# Computed surface energy and mean nearest-neighbour distance for films that contain aluminium

Listed below are 10 films that contain aluminium together with their surface energy and mean nearest-neighbour distance. These values were obtained from calculations with PET-OMat-S+D3(BJ) performed in UPET.

```
crystal,crystal structure,film,surface energy (J/m²),mean nearest-neighbour distance (Å)
AlGa2Sb3(11-20),P3m1,8.8 Å,0.698,2.6606
GaAlSb2(11-20),R3m,11.0 Å,0.715,2.6560
AlGaS3(001),C2/m,20.6 Å,0.860,2.2768
AlInAsP(010),Pm,6.1 Å,0.871,2.4314
AlGa4As3P2(11-20),R3m,5.9 Å,0.932,2.3908
GaAlP2(100),P-4m2,9.6 Å,1.101,2.3415
AlGaCu2O4(11-20),P-3m1,7.4 Å,1.489,1.8506
AlGaO3(11-20),R-3,7.4 Å,1.928,1.8517
Al2O3(0001),R-3c,6.5 Å,1.954,1.7851
Sc2AlN3(001),Immm,18.5 Å,3.110,2.0951
```

A tendency was apparent for the mean nearest-neighbour distance to be smaller in crystals whose surface energy was higher. An exception to this tendency was AlGa4As3P2(11-20): its surface energy was higher than that of AlGaS3(001) (0.932 J/m² against 0.860 J/m²), yet its mean nearest-neighbour distance was larger (2.3908 Å against 2.2768 Å). For the rest of the table the mean surface energy was 1.978 J/m², whereas for the 7 crystals that contain gallium it was 1.103 J/m². Of the crystals in the table, Sc2AlN3(001) had the highest surface energy, at 3.110 J/m², and AlGa2Sb3(11-20) the lowest, at 0.698 J/m².